Computed maximum atomic spin moment and mean nearest-neighbour distance of crystals that contain molybdenum

The maximum atomic spin moment and mean nearest-neighbour distance in the following table were computed in Quantum ESPRESSO with LDA, for 9 crystals that contain molybdenum.

```
crystal,max. spin moment of an atom (μB),mean nearest-neighbour distance (Å)
VMoN2 (P4/mmm),0.00,2.08
RbFeMo2O8 (P-3m1),0.82,1.85
CsKMoF6 (F-43m),1.01,2.17
RbMo2O6 (Fd-3m),0.19,2.05
Sr2MnMoO6 (P4/mmm),2.42,2.05
Ga2FeMoGe2 (P-4m2),1.67,2.49
Au3Mo (Fm-3m),0.28,2.76
CoMoSi (half-Heusler),0.00,2.36
Ta2NbMoO8 (Cmm2),0.41,1.98
```

I don't see a clear connection between the maximum atomic spin moment and the mean nearest-neighbour distance in these results.